In this table you will find 13 films with (010) faces. I computed their work function and density of states near the Fermi level with PBE, running CP2K 2026.2. These values rest on structures that had already been relaxed, using PBEsol rather than the present method.

```
crystal         crystal structure    film  work function (eV)  DOS within 0.2 eV of the Fermi level (states/eV per atom)
TiIrSi2(010)               P2_1/m   4.0 Å                 5.0                                                       0.54
IrRuGe2(010)               Pmn2_1  11.8 Å                 4.8                                                       0.56
CoTe2(010)                   Pnnm  15.5 Å                 4.7                                                       0.52
NbMo5(010)                   Cmmm   8.9 Å                 4.6                                                       0.86
Pd3P(010)                    Pnma   3.7 Å                 4.4                                                       0.78
Nb2WCN2(010)                 Amm2   8.8 Å                 4.2                                                       0.47
ZrTiSi2(010)               P2_1/m   3.7 Å                 4.2                                                       0.72
HfMoSi(010)                  Pnma   5.2 Å                 4.0                                                       0.91
Nb3V2N5(010)                 Amm2  14.3 Å                 3.9                                                       0.37
Hf2SiSn(010)               P2_1/m   7.8 Å                 3.9                                                       0.52
TaVH(010)                      Cm   6.4 Å                 3.7                                                       0.95
YNi(010)                     Pnma   6.1 Å                 3.4                                                       0.66
SrCaCdPt2(010)               Imm2  11.7 Å                 3.2                                                       0.42
```

A plot of density of states near the Fermi level against work function for these crystals would show no clear trend. The density of states near the Fermi level ranges from 0.37 states/eV per atom for Nb3V2N5(010) up to 0.95 states/eV per atom for TaVH(010).